Calculations with MACE-MPA-0 in MACE gave the elastic constant C13, elastic constant C11 and elastic constant C12 of 14 crystals of space group P3m1, which are listed in the table. Unlike the other columns, the mean atomic mass came directly from the formula of each crystal.

| crystal | C13 (GPa) | C11 (GPa) | C12 (GPa) | mean atomic mass (u) |
|---|---|---|---|---|
| TaNbN2 | 195.8 | 280.65 | 198.7 | 75 |
| CdPbTe2 | 22.3 | 35.67 | 19.7 | 144 |
| VCr2WN4 | 171.3 | 446.31 | 192.7 | 49 |
| Ca8MgCdSe10 | 20.4 | 54.98 | 44.1 | 62 |
| InCoNi | 85.7 | 144.42 | 87.1 | 77 |
| Ti2MnCN2 | 76.6 | 398.41 | 87.2 | 32 |
| La2YSc3O9 | 101.3 | 174.90 | 153.9 | 43 |
| GaAgO2 | 71.6 | 82.64 | 98.0 | 52 |
| InAlSb2 | 24.9 | 70.78 | 34.2 | 96 |
| Co10NiCu | 103.4 | 324.64 | 151.6 | 59 |
| CuIr | 138.6 | 410.75 | 186.8 | 128 |
| AlGa2In3Sb6 | 25.0 | 77.32 | 29.8 | 103 |
| LaGd3O6 | 87.6 | 208.48 | 131.2 | 71 |
| Mg2Zn3CdSe6 | 30.4 | 76.52 | 39.0 | 69 |

TaNbN2 came out with the highest elastic constant C12 (198.7 GPa), while CdPbTe2 had the lowest (19.7 GPa). Where the elastic constant C13 was higher, the elastic constant C12 was mostly higher too. AlGa2In3Sb6 and Ca8MgCdSe10 did not fit this. The elastic constant C13 of AlGa2In3Sb6 was higher (25.0 GPa against 20.4 GPa), but its elastic constant C12, 29.8 GPa, was lower than the 44.1 GPa of Ca8MgCdSe10.